I run r2SCAN calculations in the unnamed plane-wave code for 8 crystals of space group Immm, and the table shows the resulting longitudinal speed of sound and band gap.

| crystal | longitudinal speed of sound (km/s) | band gap (eV) |
|---|---|---|
| IrRu3O8 | 7.25 | 0.0 |
| Ge3Se2S | 4.91 | 0.0 |
| Al2InFe3Co6 | 6.33 | 0.0 |
| Li2PtO2 | 4.66 | 2.1 |
| In2Se3 | 3.61 | 0.3 |
| VPd2 | 5.58 | 0.0 |
| Ir3RuO8 | 6.46 | 0.0 |
| Sc3Ga2N5 | 8.38 | 1.4 |

The band gap tells you little about the longitudinal speed of sound here. The two show no clear link in this table. In2Se3 has the lowest longitudinal speed of sound, 3.61 km/s, and Sc3Ga2N5 the highest, 8.38 km/s.